Crystals of space group Fm-3m, computed minimum optical phonon frequency, density, Young's modulus and elastic constant C12

This table holds minimum optical phonon frequency, density, Young's modulus and elastic constant C12 for 11 crystals of space group Fm-3m, all calculated in VASP at the PBE level.

| crystal | min. optical phonon at Γ (cm⁻¹) | density (g/cm³) | Young's modulus (GPa) | C12 (GPa) |
|---|---|---|---|---|
| K2NiF6 | 59 | 2.9 | 25.7 | 13 |
| Mg7Ta | 90 | 3.5 | 74.9 | 43 |
| Cs2NiF6 | 59 | 3.9 | 17.6 | 12 |
| Li3Bi | 157 | 5.0 | 51.5 | 23 |
| SrTi2SnO6 | −172 | 5.4 | 243.5 | 109 |
| KLaSn2O6 | −231 | 6.2 | 214.8 | 81 |
| Rb2TaNbO6 | −221 | 6.7 | 293.9 | 81 |
| Sr2HfGeO6 | −87 | 6.9 | 251.8 | 101 |
| Ba2ZrPbO6 | −85 | 7.1 | 185.7 | 73 |
| Ba2TiPbO6 | 35 | 7.1 | 194.6 | 78 |
| Fe3Si | 254 | 7.4 | 249.2 | 181 |

Young's modulus ranges from 17.6 GPa for Cs2NiF6 to 293.9 GPa for Rb2TaNbO6. The table shows a tendency for elastic constant C12 to follow Young's modulus. Crystals with a higher Young's modulus mostly have a higher elastic constant C12. Compare Rb2TaNbO6 and SrTi2SnO6: Young's modulus is 293.9 GPa and 243.5 GPa, elastic constant C12 is 81 GPa and 109 GPa. So Rb2TaNbO6 has the higher Young's modulus but the lower elastic constant C12. Mean Young's modulus: 230.7 GPa for the 6 crystals that contain oxygen, 83.8 GPa for the rest.

In the phonon frequency table, a negative value marks an imaginary frequency, so the structure is not stable as given.